### The band gaps of crystals that contain gallium from calculation

The 10 crystals that contain gallium in the table were treated with WC in SIESTA 5.4.2, and their band gaps are given as calculated. Before these calculations, the geometries were relaxed with HSE06. The mean atomic mass is not a calculated result but follows directly from the chemical formula.

```
crystal           band gap (eV)  mean atomic mass (u)
GaAgTe2 (I-42d)           0.322                108.20
Ga4CdSb4Se (R3m)          0.000                 95.73
ZnGa4As4S (R3m)           0.551                 67.60
GaInAg2O4 (P2/c)          0.373                 58.03
GaInAg2O4 (P2/m)          0.320                 58.03
AlGaTeS2 (Pmm2)           2.191                 57.69
AlGaTeS2 (P4_3)           2.262                 57.69
AlGaTeS2 (Imm2)           1.926                 57.69
AlGaTeS2 (Cc)             1.964                 57.69
Al4GaAsP4 (Cm)            1.354                 37.65
```

AlGaTeS2 (P4_3) has the largest band gap in the table, at 2.262 eV, and Ga4CdSb4Se the smallest, at 0.000 eV. The mean atomic mass broadly decreases as the band gap increases across the table. The trend does not hold for AlGaTeS2 (Pmm2) relative to Al4GaAsP4. The band gap is larger for AlGaTeS2 (Pmm2) (2.191 eV) than for Al4GaAsP4 (1.354 eV), while the mean atomic mass is higher for AlGaTeS2 (Pmm2) (57.69 u) than for Al4GaAsP4 (37.65 u). The band gap is 0.322 eV for GaAgTe2 and 0.320 eV for GaInAg2O4 (P2/m), nearly equal, whereas the mean atomic mass is clearly different at 108.20 u and 58.03 u respectively. Band gaps from WC usually lie below experiment.